Crystals that contain aluminium: density and volume per atom

The density and volume per atom given here for 19 crystals that contain aluminium are results of PBEsol+D3(BJ)+ATM calculations carried out with GPAW. The mean atomic mass is not a calculated result but follows from the formula.

| crystal | structure | density (g/cm³) | volume per atom (Å³) | mean atomic mass (u) |
|---|---|---|---|---|
| Al3Cu | Cu3Au type | 4.20 | 14.3 | 36.1 |
| Ti3Al | P-6m2 | 4.44 | 16.0 | 42.6 |
| Zr2AlSi | Amm2 | 5.54 | 17.8 | 59.4 |
| AlPt | CsCl type | 13.13 | 14.0 | 111.0 |
| AlIr | CsCl type | 13.89 | 13.1 | 109.6 |
| MgAl2Ge2 | P-3m1 | 3.92 | 18.9 | 44.7 |
| AlRh | CsCl type | 8.33 | 12.9 | 64.9 |
| TiAl3 | Pmm2 | 3.48 | 15.3 | 32.2 |
| AlCu | CsCl type | 5.96 | 12.6 | 45.3 |
| AlCu3 | Fm-3m | 7.71 | 11.7 | 54.4 |
| TiAl | WC type | 3.98 | 15.6 | 37.4 |
| Al2Cu | I4/mcm | 4.64 | 14.0 | 39.2 |
| Al3Cu | P4/mmm | 4.20 | 14.3 | 36.1 |
| Ti3Al | Fm-3m | 4.56 | 15.5 | 42.6 |
| Al2Cu | P4/mmm | 4.20 | 15.5 | 39.2 |
| AlRu | CsCl type | 8.22 | 12.9 | 64.0 |
| TiAl | CsCl type | 4.09 | 15.2 | 37.4 |
| AlAu | CsCl type | 11.88 | 15.7 | 112.0 |
| KAlO3 | cubic perovskite | 3.48 | 10.9 | 22.8 |

For the 5 crystals that contain titanium, the density averages 4.11 g/cm³. The remaining crystals average 7.09 g/cm³. Where the mean atomic mass is higher, the density is usually higher too.

MgAl2Ge2 does not follow this tendency. Compared with Al3Cu (Cu3Au type), it has the higher mean atomic mass (44.7 u against 36.1 u), but the lower density (3.92 g/cm³ against 4.20 g/cm³). Although the atoms of MgAl2Ge2 are heavier on average than those of Al3Cu (Cu3Au type), its density is lower. The atoms of MgAl2Ge2 take up more room: 18.9 Å³ per atom, against 14.3 Å³.